**Calculated band gap and effective hole mass of crystals that contain chlorine**

Using VASP with r2SCAN, we calculated the band gap and effective hole mass of 10 crystals that contain chlorine. The results are tabulated here.

```
crystal	structure	band gap (eV)	hole mass (mₑ)
WPb3BrClO5	Cmcm	2.79	0.84
Mg4AsBr4Cl	P-6	2.52	2.14
LiCuCl2	R-3m	2.48	2.00
KPbCl3	cubic perovskite	2.46	0.21
RbPbCl3	cubic perovskite	2.45	0.21
K3MoCl6	Fm-3m	2.45	2.82
CsPbI2Cl	P4/mmm	1.79	0.17
AgCl	rock salt	1.42	0.71
CsGeCl3	cubic perovskite	0.99	0.09
CsSnBrCl2	P4/mmm	0.70	0.08
```

The largest band gap in the table belongs to WPb3BrClO5 (2.79 eV), the smallest to CsSnBrCl2 (0.70 eV). In general, band gap and effective hole mass rise together in this set. An exception is WPb3BrClO5, whose band gap of 2.79 eV exceeds that of K3MoCl6 (2.45 eV), yet whose effective hole mass (0.84 mₑ) is smaller than that of K3MoCl6 (2.82 mₑ). Crystals that contain caesium (3 in total) have a mean band gap of 1.16 eV, against 2.37 eV for the others. The band gap barely separates KPbCl3 (2.46 eV) from K3MoCl6 (2.45 eV), whereas the effective hole mass does (0.21 mₑ versus 2.82 mₑ).